Density of states near the Fermi level and mean nearest-neighbour distance across a set of crystals that contain antimony

Each row of the table belongs to one of 10 crystals that contain antimony and gives density of states near the Fermi level and mean nearest-neighbour distance, calculated with PBEsol in GPAW.

| crystal | structure | DOS within 0.2 eV of the Fermi level (states/eV per atom) | mean nearest-neighbour distance (Å) |
|---|---|---|---|
| CaZn2Sb2 | P-3m1 | 0.045 | 2.770 |
| Ag3Sb | P-3m1 | 0.311 | 2.872 |
| Al2SbAs | Cm | 0.363 | 2.526 |
| GaGeSbTe4 | I-4m2 | 0.481 | 2.886 |
| Mg3Cu3Sb4 | P-43m | 0.379 | 2.657 |
| CaZn2SbN | Pmmm | 0.282 | 2.326 |
| Ga2SbAs3 | P3m1 | 0.334 | 2.509 |
| BeAgSb | P6_3mc | 0.102 | 2.459 |
| InSb | WC type | 0.481 | 3.292 |
| BiSb6 | C2/m | 0.508 | 3.060 |

In most cases, the mean nearest-neighbour distance is larger where the density of states near the Fermi level is higher. Compare Ga2SbAs3 with CaZn2Sb2: Ga2SbAs3 has the higher density of states near the Fermi level, 0.334 states/eV per atom against 0.045 states/eV per atom, and still its mean nearest-neighbour distance (2.509 Å) is smaller than that of CaZn2Sb2 (2.770 Å). BiSb6 shows the highest density of states near the Fermi level here (0.508 states/eV per atom), CaZn2Sb2 the lowest (0.045 states/eV per atom).